Computed density and lattice parameter a across crystals of space group P-4m2 that contain phosphorus

Using GFN1-xTB in tblite 0.8.0, the density and lattice parameter a were calculated for 11 crystals of space group P-4m2 that contain phosphorus, and the results are tabulated below. The mean atomic mass is not a calculated result but follows from the formula.

```
crystal      mean atomic mass (u)  density (g/cm³)   a (Å)
AlB3P4                         23            2.692  3.3854
Al2AsP                         40            3.094  3.9325
B2PN                           17            3.118  2.9288
Al3Ga3As4P2                    54            4.028  3.9945
Ga4AsP3                        56            4.055  4.0166
Al2Ga2As3P                     56            4.129  4.0091
B2AsP                          32            4.224  3.2883
AlInAsP                        62            4.300  4.1342
Ga2AsP                         61            4.394  4.0351
In2AsP                         84            5.113  4.2568
In4As3P                        89            5.363  4.2725
```

Where the mean atomic mass is higher, the lattice parameter a is mostly larger too. Compare B2AsP with AlB3P4: the mean atomic mass is 32 u against 23 u, so higher for B2AsP, while the lattice parameter a of B2AsP is smaller, 3.2883 Å against 3.3854 Å. The 3 crystals that contain boron have a mean lattice parameter a of 3.2008 Å, against 4.0814 Å for the others.